Calculations with RPBE in VASP 6.6.1 gave the volume per atom, effective hole mass and effective electron mass of 10 crystals of four elements, which are collected in this table.

```
crystal    structure  volume per atom (Å³)  hole mass (mₑ)  electron mass (mₑ)
AlInAsP         Pmm2                  25.5            0.17               0.083
BeCdSn2P4        I-4                  23.6            0.17               0.096
AlGaInP3        P3m1                  23.2            0.24               0.106
ZrHfPb2O6       P4mm                  15.2            0.66               0.346
ScZnAlC2       P-4m2                  13.9            2.16               0.209
SiGeN2O           Cm                  13.4            2.83               0.456
HfTiGe2O8       Immm                  11.0            1.89               0.440
YScAl2N4         R3m                  11.0            0.41               0.340
ScVSi2O8       I-4m2                  10.4            2.39               2.607
VGaSi2O8       I-4m2                   9.9            1.88               2.687
```

- Where the effective electron mass was larger, the volume per atom was usually smaller.
- SiGeN2O and YScAl2N4 went against this. With an effective electron mass of 0.456 mₑ, SiGeN2O exceeded YScAl2N4, at 0.340 mₑ, yet the volume per atom of SiGeN2O was 13.4 Å³ and thus larger than the 11.0 Å³ of YScAl2N4.
- Averaged over the 3 crystals that contain phosphorus, the volume per atom was 24.1 Å³. For the rest it was 12.1 Å³.
- The volume per atom ranged from 9.9 Å³ for VGaSi2O8 to 25.5 Å³ for AlInAsP.